This table gives the densities of states near the Fermi level of 16 crystals that contain zirconium as calculated with rev-vdW-DF2 in Quantum ESPRESSO. Mean atomic masses were worked out from the formulas and do not depend on the method of calculation.

```
crystal              mean atomic mass (u)  DOS within 0.2 eV of the Fermi level (states/eV per atom)
ZrPbTe3 (R3m)                         136                                                       0.32
ZrWTe3Se (P3m1)                       123                                                       0.33
Zr2Pb2Te3Se3 (Amm2)                   122                                                       0.22
ZrTe2 (R-3m)                          115                                                       0.33
ZrPbSe3 (R3m)                         107                                                       0.20
ZrHfWSe6 (P3m1)                       103                                                       0.27
ZrReTe2S2 (P-6m2)                      99                                                       0.96
ZrWSe4 (P3m1)                          98                                                       0.35
ZrWSb2Cl2 (P-6m2)                      98                                                       0.48
ZrMoTeSe3 (P3m1)                       92                                                       0.50
ZrMoSnSe6 (P3m1)                       87                                                       0.27
Zr2Mo3Sn2C3 (P3m1)                     74                                                       0.67
ZrZn2 (cubic Laves)                    74                                                       1.24
ZrN (rock salt)                        53                                                       0.33
Zr2Si3GeC4 (P3m1)                      39                                                       0.17
ZrSi4Ge2C3 (R3m)                       38                                                       0.33
```

The highest density of states near the Fermi level in this set belongs to ZrZn2 (1.24 states/eV per atom) and the lowest to Zr2Si3GeC4 (0.17 states/eV per atom). The density of states near the Fermi level and the mean atomic mass show no clear relation in this table.